Data set of crystals of space group P2/m that contain tin with Young's modulus, mean nearest-neighbour distance and lattice parameter b

Listed below are the Young's modulus, mean nearest-neighbour distance and lattice parameter b of 10 crystals of space group P2/m that contain tin, as calculated with SevenNet-0 in SevenNet 0.13.0. No calculation is needed for the mean atomic mass, which follows from the formula alone.

```
crystal       mean atomic mass (u)  Young's modulus (GPa)  mean nearest-neighbour distance (Å)  b (Å)
SiGe2SnO8                       35                    298                                1.880  2.946
WGe2SnO8                        48                    215                                1.951  3.067
ZrGe2SnO8                       40                    250                                1.953  3.085
Hf2GeSnO8                       56                    236                                2.011  3.165
Cu3Ag3Au2Sn4                   115                     24                                2.761  4.106
BaSrHfSnO6                      62                    214                                2.229  4.179
Ni3Ag3Au2Sn4                   114                     29                                2.686  4.190
Cu3AuSn4                       108                     46                                2.661  4.218
Sn4TeSeS2                       93                     48                                2.957  4.252
Sn4Pb2Te3Se3                   126                     46                                3.092  4.465
```

On the whole, mean nearest-neighbour distance follows lattice parameter b: where the lattice parameter b is larger, the mean nearest-neighbour distance tends to be larger. Not every pair follows this. Cu3AuSn4 has a larger lattice parameter b than Cu3Ag3Au2Sn4, 4.218 Å against 4.106 Å, yet its mean nearest-neighbour distance is smaller: 2.661 Å against 2.761 Å.